Calculated values of electron affinity and maximum atomic spin moment follow for 7 films with (100) faces that contain oxygen. Method: PBE. Program: Quantum ESPRESSO.

```
crystal        crystal structure    film  electron affinity (eV)  max. spin moment of an atom (μB)
NbVO4(100)                 I-4m2   3.9 Å                     4.7                               1.3
VPO4(100)                    I-4  10.5 Å                     6.1                               1.4
CaMnO3(100)                 Pnma   8.0 Å                     5.3                               2.3
NbMnO4(100)                I-4m2   3.9 Å                     5.5                               3.1
LiMnAsO4(100)                I-4   7.5 Å                     4.4                               3.9
LiNiO2(100)                 C2/m   4.8 Å                     6.3                               0.6
MgCu2O3(100)                Pmmn   8.1 Å                     4.4                               0.0
```

LiMnAsO4(100) has the largest maximum atomic spin moment in the table, at 3.9 μB. MgCu2O3(100) has the smallest, at 0.0 μB. There is no clear trend between the electron affinity and the maximum atomic spin moment here. Mean maximum atomic spin moment: 3.1 μB for the 3 crystals that contain manganese, 0.8 μB for the rest.